This entry gives densities of states near the Fermi level for 16 crystals that contain vanadium. The values come from optB88-vdW calculations in CP2K 2026.2. Geometries were not relaxed here. They were taken from a relaxation with PBEsol. Mean atomic mass comes from the formula alone, not from the calculations.

```
crystal,mean atomic mass (u),DOS within 0.2 eV of the Fermi level (states/eV per atom)
Ta2NbVC2 (P3m1),88.30,0.39
Ta2VWC2 (P3m1),103.45,0.41
TiVSi4 (Amm2),35.19,0.48
HfTiVN3 (I4mm),53.22,0.51
VMoN2 (P-6m2),43.73,0.53
VSi2 (P6_222),35.70,0.55
V2W (cubic Laves),95.24,0.56
NbVC (P2_1/m),51.95,0.58
HfVSiN (R3m),67.88,0.62
VPt2 (Immm),147.03,0.68
VMoC (R3m),52.97,0.79
Sc2V2CuPt (P4/mmm),75.07,0.95
TaV2 (cubic Laves),94.28,1.22
V3Pt (Pm-3n),86.98,1.35
V3Si (Pm-3n),45.23,1.55
ZrV2 (cubic Laves),64.37,1.66
```

The mean atomic mass does not follow the density of states near the Fermi level in any clear way in these data. For VSi2 and V2W, the density of states near the Fermi level is close (0.55 states/eV per atom, 0.56 states/eV per atom). The mean atomic mass is 35.70 u for VSi2 and 95.24 u for V2W.